Using VASP 6.6.1 with PBE+U, the formation energy, band gap on the k-point mesh and volume per atom of 8 crystals of space group P-1 that contain oxygen were calculated, and they are listed in the following table. A gap below 0.1 eV counts as zero.

```
crystal      formation energy (eV/atom)  gap on the k-point mesh (eV)  volume per atom (Å³)
Li4Mn3CrO8                       -2.219                          1.39                   9.4
Mn2CoReO6                        -1.846                          0.00                  11.0
Na4V3MnO8                        -2.260                          1.02                  11.1
V4Mn2Ni3O18                      -1.831                          0.74                  11.3
VMn4CoO8                         -2.035                          1.45                  11.8
Na2Mn3O7                         -1.948                          1.54                  12.0
Cs4NiGe2O7                       -1.914                          2.54                  23.1
Cs4FeGe2O7                       -1.980                          2.17                  23.5
```

The band gap on the k-point mesh and the volume per atom tend to rise together: a larger band gap on the k-point mesh usually goes with a larger volume per atom. Li4Mn3CrO8 and V4Mn2Ni3O18 break the pattern. The band gap on the k-point mesh is 1.39 eV for Li4Mn3CrO8 and 0.74 eV for V4Mn2Ni3O18, yet the volume per atom of Li4Mn3CrO8, 9.4 Å³, is smaller than the 11.3 Å³ of V4Mn2Ni3O18. The largest volume per atom belongs to Cs4FeGe2O7, at 23.5 Å³, while Li4Mn3CrO8 has the smallest, at 9.4 Å³. Whether all of these crystals can be made is not shown by the calculations, and some exist only on paper.